This table collects the calculated gap between filled and empty levels and maximum atomic spin moment of 7 point defects in crystals that contain fluorine. All values come from LDA calculations carried out in GPAW. Each structure had first been relaxed with PBE.

| crystal | crystal structure | defect | gap between filled and empty levels (eV) | max. spin moment of an atom (μB) |
|---|---|---|---|---|
| Na2LiF3 | P-3m1 | Na vacancy, cell of 23 atoms | 0.0 | 0.10 |
| CaZnF4 | I4_1/a | F vacancy, cell of 23 atoms | 0.0 | 0.28 |
| KNaTiF6 | F-43m | Ba-doped, cell of 36 atoms | 0.0 | 0.21 |
| LiPF6 | R-3 | Ge-doped, +3% biaxial strain in the (0001) plane, cell of 32 atoms | 0.0 | 0.09 |
| AlTlF4 | I4/mcm | Ge-doped, cell of 24 atoms | 0.1 | 0.29 |
| MgF2 | Imma | F vacancy (2-fold site), cell of 23 atoms | 0.5 | 0.06 |
| AlF3 | R-3c | F vacancy, cell of 31 atoms | 0.7 | 0.10 |

Within this set of crystals, the gap between filled and empty levels cannot be read off from the maximum atomic spin moment.